Volume per atom, lattice parameter c and minimum optical phonon frequency of crystals of the CdI2 type that contain molybdenum

The table lists the volume per atom, lattice parameter c and minimum optical phonon frequency of 6 crystals of the CdI2 type that contain molybdenum, all calculated with PET-OMAD-S in UPET.

| crystal | volume per atom (Å³) | c (Å) | min. optical phonon at Γ (cm⁻¹) |
|---|---|---|---|
| WMo2 | 15.464 | 2.721 | 173 |
| NbMo2 | 15.955 | 2.768 | 190 |
| Mo2C | 12.262 | 4.622 | 169 |
| Nb2Mo | 16.712 | 2.830 | 149 |
| Ta2Mo | 16.814 | 2.850 | 125 |
| Al2Mo | 14.899 | 2.688 | 176 |

Crystals with a larger lattice parameter c tend to have a lower minimum optical phonon frequency. Compare NbMo2 with WMo2: the lattice parameter c of NbMo2, 2.768 Å, exceeds that of WMo2, 2.721 Å, yet the minimum optical phonon frequency of NbMo2, 190 cm⁻¹, is higher than the 173 cm⁻¹ of WMo2. The lattice parameter c ranges from 2.688 Å for Al2Mo to 4.622 Å for Mo2C.